### The maximum zone-centre phonon frequency without LO shift, volume per atom and formation energy of crystals that contain potassium

The table covers 11 crystals that contain potassium. For each one it lists the maximum zone-centre phonon frequency without LO shift, volume per atom and formation energy, as calculated in the unnamed plane-wave code with PBEsol. Keep in mind that such calculations say nothing about whether every one of these crystals can actually be made, and some are known only on paper.

\begin{tabular}{lrrrr}
\hline
crystal & structure & max. phonon at Γ, no LO shift (cm⁻¹) & volume per atom (Å³) & formation energy (eV/atom) \\
\hline
KSrHf2O6 & P4/mmm & 775 & 14.011 & -2.9634 \\
KTaO2 & P6\_3/mmc & 638 & 12.352 & -2.1748 \\
K2TaSbO6 & P4/mmm & 808 & 12.587 & -2.1608 \\
K2NbRuO6 & Fm-3m & 836 & 12.006 & -1.9391 \\
KLaRu2O6 & Amm2 & 786 & 11.999 & -1.7345 \\
K3As5O9 & P31m & 834 & 20.015 & -1.4468 \\
KBiO2 & R-3m & 395 & 17.187 & -1.3331 \\
K2SiI5Br & I4mm & 323 & 36.652 & -1.0154 \\
KAg2I3 & Cmcm & 164 & 36.048 & -0.7693 \\
K2ZnCdSb2 & P-6m2 & 174 & 32.301 & -0.3436 \\
K4PbP2 & R-3m & 225 & 37.002 & -0.1034 \\
\hline
\end{tabular}

A higher maximum zone-centre phonon frequency without LO shift usually goes with a smaller volume per atom in this table. This is a tendency, and it has exceptions. K3As5O9 and KTaO2 run against this: K3As5O9 has the higher maximum zone-centre phonon frequency without LO shift (834 cm⁻¹ against 638 cm⁻¹), yet its volume per atom is larger (20.015 Å³ against 12.352 Å³). The highest maximum zone-centre phonon frequency without LO shift in the table belongs to K2NbRuO6, at 836 cm⁻¹, and the lowest to KAg2I3, at 164 cm⁻¹. It helps to group the crystals. Those that contain oxygen, 7 in all, have a mean maximum zone-centre phonon frequency without LO shift of 725 cm⁻¹, while the others come to 222 cm⁻¹.